Calculated mean nearest-neighbour distance, effective hole mass and effective electron mass are given for 19 crystals that contain zinc, using optB88-vdW as implemented in SIESTA 5.4.2.

| crystal | mean nearest-neighbour distance (Å) | hole mass (mₑ) | electron mass (mₑ) |
|---|---|---|---|
| ZnTe (R3m) | 2.661 | 0.224 | 0.083 |
| Zn6Se5S (Cm) | 2.456 | 0.245 | 0.103 |
| ZnSe (R3m) | 2.472 | 0.247 | 0.097 |
| CaZnBiF (P4/nmm) | 2.611 | 0.324 | 0.164 |
| Zn5Se2S3 (R3m) | 2.372 | 0.344 | 0.137 |
| ZnCd3S4 (Cm) | 2.470 | 0.353 | 0.129 |
| ZnS (P6_3mc) | 2.368 | 0.398 | 0.164 |
| Mg2Zn2SeS3 (Amm2) | 2.431 | 0.507 | 0.189 |
| MgZn2CdO4 (Pm) | 2.006 | 0.595 | 0.182 |
| MgZn5O6 (R3) | 1.993 | 0.604 | 0.198 |
| SrZnSO (Cmcm) | 2.262 | 0.616 | 0.246 |
| MgZnO2 (P-4m2) | 1.993 | 0.803 | 0.262 |
| Mg2ZnO3 (I4/mmm) | 2.127 | 0.906 | 0.288 |
| ZnCdSe2 (P-3m1) | 2.571 | 0.980 | 0.097 |
| Zn2GaPN4 (I-4) | 1.812 | 1.026 | 0.281 |
| Zn2AlPN4 (I-4) | 1.803 | 1.165 | 0.323 |
| Zn2CdSnO4 (Pm) | 2.050 | 1.400 | 0.828 |
| Zn2SiO4 (Cmmm) | 1.839 | 2.086 | 0.243 |
| CaZnO2 (P-4m2) | 2.090 | 3.140 | 0.262 |

Where the mean nearest-neighbour distance is larger, the effective electron mass is usually smaller. This does not hold for Mg2ZnO3 and Zn2SiO4: Mg2ZnO3 has the larger mean nearest-neighbour distance (2.127 Å against 1.839 Å), but its effective electron mass is larger (0.288 mₑ against 0.243 mₑ). SrZnSO and MgZn2CdO4 also deviate from this trend. Although SrZnSO has the larger mean nearest-neighbour distance (2.262 Å against 2.006 Å for MgZn2CdO4), its effective electron mass is larger, at 0.246 mₑ compared with 0.182 mₑ. Among all entries, ZnTe has the largest mean nearest-neighbour distance at 2.661 Å, while Zn2AlPN4 has the smallest at 1.803 Å.